Below you will find 10 films that contain sulfur with their band gap, electron affinity and ionisation energy, all of them computed with LDA in CP2K 2026.2. Before these calculations, the structures had been relaxed with PBEsol.

| crystal | crystal structure | film | band gap (eV) | electron affinity (eV) | ionisation energy (eV) |
|---|---|---|---|---|---|
| ZnS(11-20) | R3m | 7.6 Å | 2.549 | 3.640 | 6.19 |
| Zn3Cd2Se2S3(11-20) | R3m | 6.0 Å | 2.033 | 4.032 | 6.06 |
| Ga2S3(010) | Cc | 6.4 Å | 1.893 | 4.159 | 6.05 |
| Zn3Cd2SeS4(11-20) | R3m | 7.9 Å | 1.812 | 4.209 | 6.02 |
| Zn2TeS(11-20) | P3m1 | 4.0 Å | 3.012 | 2.948 | 5.96 |
| Zn3Hg2S5(11-20) | – | 8 Å, S at the surface | 1.475 | 4.478 | 5.95 |
| InTlS2(11-20) | R-3m | 7.7 Å | 0.828 | 4.829 | 5.66 |
| Hg5Si2Ge3S5(11-20) | – | 9 Å, Si at the surface | 0.455 | 4.825 | 5.28 |
| Al2CS(11-20) | R3m | 6.9 Å | 1.043 | 3.846 | 4.89 |
| Pb5TeSeS3(11-20) | R3m | 6.4 Å | 0.523 | 4.241 | 4.76 |

Looking down the columns, the crystals with the larger band gap usually also have the higher ionisation energy. This does not hold for Zn2TeS(11-20) and Zn3Cd2Se2S3(11-20). Although Zn2TeS(11-20) has a larger band gap, 3.012 eV against 2.033 eV, its ionisation energy of 5.96 eV is lower than the 6.06 eV of Zn3Cd2Se2S3(11-20).